Calculated Debye temperature and bulk modulus of crystals that contain bismuth

Below are Debye temperature and bulk modulus for 12 crystals that contain bismuth. These are calculated values, obtained with MACE-MPA-0 in MACE. Mean atomic masses are given from the formula and are not calculation results.

```json
[
  {"crystal": "Sr2FeBiO6 (Fm-3m)", "mean atomic mass (u)": 54, "elastic Debye temperature (K)": 453.66, "bulk modulus (GPa)": 146},
  {"crystal": "Y2TaBiO7 (Imma)", "mean atomic mass (u)": 62, "elastic Debye temperature (K)": 449.47, "bulk modulus (GPa)": 152},
  {"crystal": "ZrWBi2O8 (C2)", "mean atomic mass (u)": 68, "elastic Debye temperature (K)": 320.26, "bulk modulus (GPa)": 92},
  {"crystal": "GaInBi2O6 (P-6m2)", "mean atomic mass (u)": 70, "elastic Debye temperature (K)": 325.54, "bulk modulus (GPa)": 134},
  {"crystal": "K2AgBi (Cmcm)", "mean atomic mass (u)": 99, "elastic Debye temperature (K)": 142.29, "bulk modulus (GPa)": 19},
  {"crystal": "GaIn3BiAs3 (Amm2)", "mean atomic mass (u)": 106, "elastic Debye temperature (K)": 170.26, "bulk modulus (GPa)": 42},
  {"crystal": "ZnInNiBi (P3m1)", "mean atomic mass (u)": 112, "elastic Debye temperature (K)": 203.10, "bulk modulus (GPa)": 57},
  {"crystal": "MnSnBi (Fmmm)", "mean atomic mass (u)": 128, "elastic Debye temperature (K)": 215.82, "bulk modulus (GPa)": 52},
  {"crystal": "Rh2Bi (antifluorite)", "mean atomic mass (u)": 138, "elastic Debye temperature (K)": 167.94, "bulk modulus (GPa)": 132},
  {"crystal": "InAgBi2 (P-6m2)", "mean atomic mass (u)": 160, "elastic Debye temperature (K)": 109.51, "bulk modulus (GPa)": 44},
  {"crystal": "AuPdBi4Sb4 (C222)", "mean atomic mass (u)": 163, "elastic Debye temperature (K)": 106.18, "bulk modulus (GPa)": 57},
  {"crystal": "AuPdBi8 (C222)", "mean atomic mass (u)": 198, "elastic Debye temperature (K)": 97.46, "bulk modulus (GPa)": 54}
]
```

The highest bulk modulus is found for Y2TaBiO7, with 152 GPa. The lowest is found for K2AgBi, with 19 GPa. Where the Debye temperature is higher, the bulk modulus is mostly higher too. GaIn3BiAs3 and AuPdBi4Sb4 go against this tendency. GaIn3BiAs3 has the higher Debye temperature of the two (170.26 K against 106.18 K). Yet its bulk modulus is lower: 42 GPa against 57 GPa.